### Volume per atom and maximum atomic spin moment for a set of crystals of two elements

Each row of the table below is one of 14 crystals of two elements. The columns give the volume per atom and maximum atomic spin moment, which we calculated with PBEsol in VASP.

```
crystal,volume per atom (Å³),max. spin moment of an atom (μB)
MnSe2 (Pnma),18.67,2.432
Ti3Ga (Fm-3m),15.72,0.786
CoMo15 (Pm-3m),15.08,1.229
FeMo (CsCl type),13.05,1.785
MnIr (P4/mmm),12.67,2.028
Mn3P4 (Immm),12.39,3.413
CoOs (WC type),12.19,0.727
Co5Ir3 (Fmm2),11.94,1.597
FeO (zinc blende),11.71,3.579
Co2Ir (I4/mmm),11.69,1.438
Co4Rh (I4/m),11.19,1.703
FeCo2 (C2/m),10.69,2.464
CoNi (NiAs type),10.38,1.643
MnN (NiAs type),7.96,1.684
```

We looked for a trend between the volume per atom and the maximum atomic spin moment and did not find one in this table. The largest maximum atomic spin moment in the table belonged to FeO, with 3.579 μB, and the smallest to CoOs, with 0.727 μB.